The table lists the band gap and lattice parameter b of 12 crystals of space group Imma that contain oxygen, calculated with PBEsol in GPAW.

<table>
<tr><th>crystal</th><th>band gap (eV)</th><th>b (Å)</th></tr>
<tr><td>BaSnO3</td><td>0.8</td><td>8.25</td></tr>
<tr><td>SrZrO3</td><td>3.6</td><td>8.13</td></tr>
<tr><td>LaTiNO2</td><td>1.0</td><td>7.91</td></tr>
<tr><td>SrTiO3</td><td>2.0</td><td>7.78</td></tr>
<tr><td>LaVO3</td><td>0.0</td><td>7.77</td></tr>
<tr><td>LuVO3</td><td>0.0</td><td>7.70</td></tr>
<tr><td>YVO3</td><td>0.0</td><td>7.70</td></tr>
<tr><td>CdTiO3</td><td>2.0</td><td>7.56</td></tr>
<tr><td>CaTa2SnO7</td><td>1.0</td><td>7.47</td></tr>
<tr><td>TiMnO3</td><td>0.3</td><td>7.43</td></tr>
<tr><td>LuAlO3</td><td>4.5</td><td>7.43</td></tr>
<tr><td>MgZnSnO4</td><td>0.9</td><td>6.10</td></tr>
</table>

The 3 crystals that contain vanadium have a mean band gap of 0.0 eV, the others one of 1.8 eV. No clear connection between the band gap and the lattice parameter b appears in these data.